The lattice parameter a and formation energy of crystals of space group Pm-3n

Using rev-vdW-DF2 in CP2K, we obtain the lattice parameter a and formation energy of 6 crystals of space group Pm-3n. The table below lists the results. We take the mean atomic mass directly from the formula rather than from the calculations.

```json
[
  {"crystal": "Nb3Pb", "a (Å)": 5.396, "mean atomic mass (u)": 121.5, "formation energy (eV/atom)": 0.2013},
  {"crystal": "Nb3Sn", "a (Å)": 5.328, "mean atomic mass (u)": 99.4, "formation energy (eV/atom)": -0.0769},
  {"crystal": "Nb3In", "a (Å)": 5.318, "mean atomic mass (u)": 98.4, "formation energy (eV/atom)": 0.0355},
  {"crystal": "Nb3Au", "a (Å)": 5.224, "mean atomic mass (u)": 118.9, "formation energy (eV/atom)": -0.1348},
  {"crystal": "Nb3Al", "a (Å)": 5.194, "mean atomic mass (u)": 76.4, "formation energy (eV/atom)": -0.1683},
  {"crystal": "Nb3Ir", "a (Å)": 5.155, "mean atomic mass (u)": 117.7, "formation energy (eV/atom)": -0.3992}
]
```

The lattice parameter a is largest for Nb3Pb, at 5.396 Å, and smallest for Nb3Ir, at 5.155 Å. In most cases, a crystal with a larger lattice parameter a also has a higher formation energy. The tendency does not hold for Nb3Sn and Nb3In. With 5.328 Å against 5.318 Å, Nb3Sn has the larger lattice parameter a, yet its formation energy is lower: −0.0769 eV/atom against 0.0355 eV/atom.